## Calculated mean nearest-neighbour distance and maximum zone-centre phonon frequency without LO shift for a set of crystals of space group P6_3mc

Here we give the mean nearest-neighbour distance and maximum zone-centre phonon frequency without LO shift for 12 crystals of space group P6_3mc. These are calculated values, obtained with PET-MAD-S 1.6 in UPET 0.3.1. Mean atomic masses were not computed in this study but derived from the formulas.

<table>
<tr><th>crystal</th><th>mean atomic mass (u)</th><th>mean nearest-neighbour distance (Å)</th><th>max. phonon at Γ, no LO shift (cm⁻¹)</th></tr>
<tr><td>AuCSN</td><td>63.76</td><td>1.560</td><td>2124.15</td></tr>
<tr><td>ZrSi2C3</td><td>30.57</td><td>1.931</td><td>860.08</td></tr>
<tr><td>WSiC2</td><td>58.99</td><td>1.915</td><td>794.24</td></tr>
<tr><td>HfTiC2</td><td>62.59</td><td>2.083</td><td>688.49</td></tr>
<tr><td>NbMoCN</td><td>53.72</td><td>2.189</td><td>644.70</td></tr>
<tr><td>VSbC2</td><td>49.18</td><td>2.030</td><td>632.37</td></tr>
<tr><td>MgS</td><td>28.18</td><td>2.451</td><td>402.27</td></tr>
<tr><td>MgAuAs</td><td>98.73</td><td>2.688</td><td>221.38</td></tr>
<tr><td>ZnPbSe2</td><td>107.63</td><td>2.589</td><td>209.00</td></tr>
<tr><td>RbSnAs</td><td>93.03</td><td>2.966</td><td>199.86</td></tr>
<tr><td>NbTlSn2</td><td>133.68</td><td>3.049</td><td>199.35</td></tr>
<tr><td>K6ZnTe4</td><td>73.67</td><td>3.141</td><td>158.05</td></tr>
</table>

Sorting the table by maximum zone-centre phonon frequency without LO shift shows the mean nearest-neighbour distance mostly decreasing as the maximum zone-centre phonon frequency without LO shift increases. The trend has exceptions. ZrSi2C3 has a higher maximum zone-centre phonon frequency without LO shift than WSiC2 (860.08 cm⁻¹ against 794.24 cm⁻¹), yet its mean nearest-neighbour distance, 1.931 Å, is larger than that of WSiC2, 1.915 Å. The maximum zone-centre phonon frequency without LO shift ranges from 158.05 cm⁻¹ for K6ZnTe4 to 2124.15 cm⁻¹ for AuCSN.